### Table of formation energy, density and mean nearest-neighbour distance for crystals that contain tin

The table lists the formation energy, density and mean nearest-neighbour distance of 10 crystals that contain tin, calculated with rev-vdW-DF2 in VASP. Mean atomic masses are given by the formula of each crystal and are not calculated results.

| crystal | structure | mean atomic mass (u) | formation energy (eV/atom) | density (g/cm³) | mean nearest-neighbour distance (Å) |
|---|---|---|---|---|---|
| NbSnS4 | C2/m | 56.6 | −0.785 | 4.354 | 2.500 |
| SnS | P4/nmm | 75.4 | −0.465 | 4.975 | 2.741 |
| HfTiSn2Se3S5 | Pm | 71.7 | −0.898 | 5.141 | 2.545 |
| Sn2PI | Pmc2_1 | 98.8 | −0.141 | 5.261 | 2.734 |
| Sn4SeS3 | P1 | 81.2 | −0.559 | 5.346 | 2.653 |
| CdSn5Se6 | Cmm2 | 98.3 | −0.333 | 5.937 | 2.867 |
| WSiSnO6 | R3 | 47.4 | −2.084 | 6.012 | 1.853 |
| HfSnTe4 | P3m1 | 134.6 | −0.436 | 7.034 | 2.928 |
| PdRuSn8 | I-4c2 | 115.7 | −0.191 | 8.101 | 2.774 |
| CoAuSn4 | C2/m | 121.8 | 0.044 | 9.097 | 2.797 |

A higher mean atomic mass is, for the most part, accompanied by a higher density. SnS and WSiSnO6 depart from this pattern. The mean atomic mass is higher for SnS (75.4 u) than for WSiSnO6 (47.4 u), yet the density of SnS, at 4.975 g/cm³, is lower than the 6.012 g/cm³ found for WSiSnO6. Since density is mean atomic mass over volume per atom, SnS can fall below WSiSnO6 in density despite its heavier atoms. Its atoms occupy more room, at 25.164 Å³ compared with 13.094 Å³. Taking the 4 crystals that contain sulfur as a group, their mean density is 4.954 g/cm³, against 6.907 g/cm³ for all others. With 9.097 g/cm³, CoAuSn4 has the highest density of all, while the density of NbSnS4, 4.354 g/cm³, is the lowest in the table.